# Results for crystals that contain lithium: transverse speed of sound and elastic constant C11

Calculated values of transverse speed of sound and elastic constant C11 are given below for 8 crystals that contain lithium. All were obtained with PET-MAD-S 1.6 in UPET.

```
crystal,structure,transverse speed of sound (km/s),C11 (GPa)
LiSbS3,R3c,2.706,81.0
LiLu,CsCl type,1.803,73.3
LiBF4,P-43m,2.862,74.3
LiAl2AgSe4,I-4,2.158,63.6
LiAlSn,half-Heusler,3.172,88.5
Cs2LiLaCl6,Fm-3m,1.808,34.5
LiPbH3,cubic perovskite,2.159,94.7
Li3In,Fm-3m,1.803,27.4
```

- Crystals with a higher transverse speed of sound tend to have a higher elastic constant C11 as well, though not without exceptions.
- The tendency does not hold for LiBF4 compared with LiPbH3. With transverse speed of sound values of 2.862 km/s and 2.159 km/s, their elastic constants C11 are 74.3 GPa and 94.7 GPa, so the elastic constant C11 of LiBF4 is lower.
- Nearly equal values of the transverse speed of sound are found for LiAl2AgSe4 and LiPbH3 (2.158 km/s, 2.159 km/s), but the elastic constant C11 is clearly different (63.6 GPa against 94.7 GPa).
- At the ends of the range of the elastic constant C11 stand LiPbH3 (94.7 GPa) and Li3In (27.4 GPa).